### Computed density, volume per atom and minimum direct gap of crystals that contain silicon

This table holds calculated density, volume per atom and minimum direct gap for 10 crystals that contain silicon. The calculations used PBEsol and were run in VASP 6.6.1.

\begin{tabular}{lrrr}
\hline
crystal & density (g/cm³) & volume per atom (Å³) & minimum direct gap (eV) \\
\hline
Li2BeSiO4 (Pc) & 2.695 & 8.9 & 6.23 \\
Si3Ge3N8 (C2) & 4.714 & 10.4 & 3.05 \\
CuSi2N3 (Cmc2\_1) & 4.237 & 10.6 & 2.70 \\
Hf3Si3N8 (R-3m) & 8.093 & 10.7 & 1.81 \\
Mg4ZrSiO8 (C2/m) & 3.801 & 10.8 & 3.25 \\
ZrHf2SiO8 (Cmm2) & 7.441 & 11.2 & 2.59 \\
Zn4SiSnO8 (I-4) & 5.143 & 12.4 & 1.76 \\
ScInSiSnO7 (P1) & 4.815 & 13.1 & 2.89 \\
Si4Ge (C2/m) & 2.992 & 20.5 & 0.80 \\
Si2Sn (Cm) & 3.978 & 24.3 & 0.46 \\
\hline
\end{tabular}

The largest minimum direct gap in the table belongs to Li2BeSiO4 (6.23 eV), the smallest to Si2Sn (0.46 eV). The minimum direct gap and the volume per atom tend to move in opposite directions in this set. Against this trend, ScInSiSnO7 has a volume per atom of 13.1 Å³, which is larger than the 10.7 Å³ of Hf3Si3N8, although its minimum direct gap of 2.89 eV is larger than the 1.81 eV of Hf3Si3N8. The 5 crystals that contain oxygen have a mean minimum direct gap of 3.34 eV, the others a mean of 1.76 eV.